For 11 crystals of space group I4/mmm, c-axis product of resistivity and mean free path, elastic constant C13, basal-plane Drude plasma energy and Poisson's ratio were computed with PBE, using VASP, and are collected below.

```
crystal	c-axis product of resistivity and mean free path (×10⁻¹⁶ Ω m²)	C13 (GPa)	basal-plane Drude plasma energy (eV)	Poisson's ratio
TiH2	13.8	118	3.01	0.4266
NiCuSn	16.1	94	6.43	0.3376
Al3Mo2	15.4	107	4.39	0.3165
NbMo2	9.3	144	7.45	0.3139
Ti2Zn	11.0	107	3.90	0.3126
TiMo2	14.7	120	6.81	0.3057
Al2Co	21.2	110	3.75	0.3018
BaZn2B2	26.8	32	5.48	0.2807
HfTa2C3	8.7	121	6.55	0.2112
HfTi2C3	27.3	109	2.86	0.2073
Hf2TaC3	12.5	112	5.42	0.1946
```

Sorting by elastic constant C13 roughly reverses the order by c-axis product of resistivity and mean free path, with a higher elastic constant C13 usually meaning a smaller c-axis product of resistivity and mean free path. Compared with Ti2Zn, TiMo2 has a higher elastic constant C13, 120 GPa against 107 GPa, and nevertheless a larger c-axis product of resistivity and mean free path, 14.7 ×10⁻¹⁶ Ω m² against 11.0 ×10⁻¹⁶ Ω m².